Crystals that contain sodium: volume per atom and band gap

Below are 9 crystals that contain sodium. For each, volume per atom and band gap were computed with LDA in Quantum ESPRESSO.

```
crystal      structure  volume per atom (Å³)  band gap (eV)
NaZnSb          P4/nmm                  22.6          0.000
NaAu2N          P4/mmm                  20.1          0.000
Na2O             Pn-3m                  19.9          0.665
Na2Hg2CS         P-6m2                  19.7          0.000
KNaH2           P4/mmm                  17.1          2.126
NaBeP         P6_3/mmc                  16.2          1.302
NaF        zinc blende                  15.5          5.457
NaSbO3             R3c                  11.2          1.553
NaLiO     half-Heusler                  10.9          3.311
```

Crystals with a larger band gap tend to have a smaller volume per atom. Compare Na2O with Na2Hg2CS. The band gap is 0.665 eV for Na2O and 0.000 eV for Na2Hg2CS. The volume per atom is 19.9 Å³ and 19.7 Å³. So Na2O has the larger band gap and yet the larger volume per atom.

With LDA, expect band gaps that are usually too small compared with measurement.